Computed gap between filled and empty levels and maximum atomic spin moment for a set of point defects in crystals that contain iodine

The table below lists the gap between filled and empty levels and maximum atomic spin moment of 13 point defects in crystals that contain iodine, calculated with PBEsol in Quantum ESPRESSO 7.5.

| crystal | crystal structure | defect | gap between filled and empty levels (eV) | max. spin moment of an atom (μB) |
|---|---|---|---|---|
| K3Mo2IO7 | P6_3/mmc | Nb-doped, cell of 26 atoms | 0.49 | 0.3 |
| Cs2Mg2I3Br3 | Pm | 11.1% Te | 0.45 | 0.4 |
| CsI3 | Pnma | S-doped, cell of 32 atoms | 0.32 | 0.2 |
| NbS2I2 | – | 8.33% Te, sheet | 0.28 | 0.3 |
| CaH12I2O6 | P321 | Se-doped, cell of 42 atoms | 0.27 | 0.3 |
| CsRbAg4I6 | Amm2 | 8.33% Te | 0.26 | 0.3 |
| LiIO3 | P6_3 | 16.7% N | 0.23 | 0.6 |
| CrH12IN4Cl2 | C2/m | Se-doped, cell of 40 atoms | 0.17 | 2.4 |
| Na3Ca2LiI2N2 | Fmmm | Sb-doped, cell of 30 atoms | 0.16 | 0.1 |
| Cs2ZrI6 | Fm-3m | 25% Ba | 0.00 | 0.3 |
| BaIF | P4/nmm | 25% O | 0.00 | 0.5 |
| K2PtI6 | P4/mnc | Se-doped, cell of 36 atoms | 0.00 | 0.3 |
| Ca3PI3 | I4_132 | Se-doped, cell of 28 atoms | 0.00 | 0.2 |

The 3 crystals that contain oxygen have a mean gap between filled and empty levels of 0.33 eV, compared with 0.16 eV for the remaining ones. No consistent tendency in the gap between filled and empty levels can be read from the maximum atomic spin moment for this set of crystals.